## Calculated band gap and volume per atom for crystals that contain oxygen

I used SIESTA with WC to calculate the band gap and volume per atom of the 12 crystals that contain oxygen in this table. The mean atomic mass in the table is not a calculated result. It follows from the formula.

```
crystal       structure  mean atomic mass (u)  band gap (eV)  volume per atom (Å³)
LaFeAsO          P4/nmm                 71.42          0.000                16.866
Ba2BiSbCl2O4       Amm2                 74.03          2.949                21.106
BiFeO3              R3c                 62.56          0.924                12.122
Sc2O3              C2/m                 27.58          3.746                11.906
NaTi2BiO6        P4/mmm                 42.37          1.938                11.609
CaHfO2F2            R3m                 48.09          4.535                12.058
LuScO3             C2/m                 53.58          3.815                12.934
BaAu2SnO4         P-3m1                 89.25          0.000                18.743
HfVO4                Pc                 48.90          0.000                10.425
Ba2NaReO6         Fm-3m                 57.99          1.874                14.195
WSnO5              I4mm                 54.65          1.751                18.935
RbBrO3              R3m                 42.67          3.209                16.909
```

Of all entries, Ba2BiSbCl2O4 comes out with the largest volume per atom (21.106 Å³). The smallest volume per atom is that of HfVO4, at 10.425 Å³. On the whole, the volume per atom is larger where the mean atomic mass is higher. BiFeO3 and RbBrO3 go against this. BiFeO3 has the higher mean atomic mass of the two, 62.56 u compared with 42.67 u, but its volume per atom, 12.122 Å³, is smaller than the 16.909 Å³ of RbBrO3. LuScO3 and WSnO5 have nearly the same mean atomic mass (53.58 u and 54.65 u) but clearly different volumes per atom: 12.934 Å³ and 18.935 Å³. Taking only the 3 crystals that contain barium, I get a mean volume per atom of 18.015 Å³, against 13.752 Å³ for all other entries.